# Films with (110) faces: ionisation energy, band gap and electron affinity

Calculations with PBEsol in CP2K 2026.2 supplied the ionisation energy, band gap and electron affinity for the 6 films with (110) faces listed here.

```
crystal      crystal structure              film  ionisation energy (eV)  band gap (eV)  electron affinity (eV)
SrF2(110)             fluorite             8.2 Å                   6.566          5.765                   0.801
TiO2(110)             I4_1/amd             6.7 Å                   6.521          2.175                   4.346
SiC(110)           zinc blende  10.8 Å, H-capped                   4.957          1.719                   3.238
SiGe(110)          zinc blende   5.9 Å, H-capped                   4.745          1.548                   3.196
Li3Sb(110)               Fm-3m            11.5 Å                   4.248          0.884                   3.364
InAlN2(110)             P4/mmm             8.8 Å                   3.908          0.525                   3.383
```

The band gap ranges from 0.525 eV for InAlN2(110) to 5.765 eV for SrF2(110). The sequence of crystals by band gap matches the sequence by ionisation energy in every position.